For 9 crystals with the rock-salt structure, the table gives the minimum direct gap and mean nearest-neighbour distance as calculated with PW91. The calculations were run in Quantum ESPRESSO. I added the mean atomic mass for comparison. It comes from the formula, not from the calculations.

```
crystal	minimum direct gap (eV)	mean nearest-neighbour distance (Å)	mean atomic mass (u)
LiBr	4.915	2.7544	43.4
MgO	4.567	2.1229	20.2
LiI	4.260	3.0085	66.9
KI	3.874	3.5858	83.0
MgS	3.598	2.6163	28.2
NaI	3.579	3.2653	74.9
AgI	2.269	3.0724	117.4
PbS	0.481	2.9987	119.6
PbSe	0.422	3.1020	143.1
```

There is a general tendency for the mean atomic mass and the mean nearest-neighbour distance to rise together, though not in every case. This does not hold for PbS and NaI. Although PbS has a higher mean atomic mass, 119.6 u against 74.9 u, its mean nearest-neighbour distance of 2.9987 Å is smaller than the 3.2653 Å of NaI. PbSe and KI go against the tendency as well: PbSe has the higher mean atomic mass (143.1 u against 83.0 u), yet its mean nearest-neighbour distance of 3.1020 Å is smaller than the 3.5858 Å of KI. The mean nearest-neighbour distance rises steadily along the series LiI 3.0085 Å, NaI 3.2653 Å, KI 3.5858 Å, in which one element descends its group of the periodic table. The smallest mean nearest-neighbour distance belongs to MgO, at 2.1229 Å. The largest belongs to KI, at 3.5858 Å.